The table lists the mean nearest-neighbour distance and band gap of 8 sheets that contain sulfur, calculated with PBE in VASP.

```
crystal     mean nearest-neighbour distance (Å)  band gap (eV)
NbPtS4                                    2.433            0.0
Nb2PdSe2S4                                2.448            0.0
TaMo2SeS5                                 2.437            0.0
Al2Ge2S5                                  2.524            0.1
MnPtSe3S                                  2.439            0.4
Zr2SeS3                                   2.595            0.8
MnBi2S4                                   2.686            0.9
As4Se3S2O                                 2.317            1.0
```

Across this table, band gap and mean nearest-neighbour distance vary without a clear connection.